Using VASP with r2SCAN, we obtained the refractive index at 193 nm and median optical transition energy of 6 crystals of space group P3m1, listed below. Mean atomic masses are taken from the chemical formulas rather than from the calculations. Whether each of these crystals can actually be made is not settled by such calculations, and some are known only on paper.

```
crystal	refractive index at 193 nm	median optical transition energy (eV)	mean atomic mass (u)
Ba3AsPS8	2.3	6.707	59.57
SiC	3.9	8.005	20.05
Rb2KNb3O9	1.0	6.843	42.18
Mg5HgSe2S4	2.7	6.800	50.69
Mg2ZnAs2	1.2	4.047	52.77
Mg2HgAs2	1.0	2.833	79.81
```

At the two ends of the median optical transition energy range sit SiC, with 8.005 eV, and Mg2HgAs2, with 2.833 eV. As a general tendency, the mean atomic mass is lower in crystals whose median optical transition energy is higher. Compare Ba3AsPS8 and Mg2ZnAs2: the median optical transition energy is higher for Ba3AsPS8 (6.707 eV against 4.047 eV), while the mean atomic mass of Ba3AsPS8 is higher (59.57 u against 52.77 u).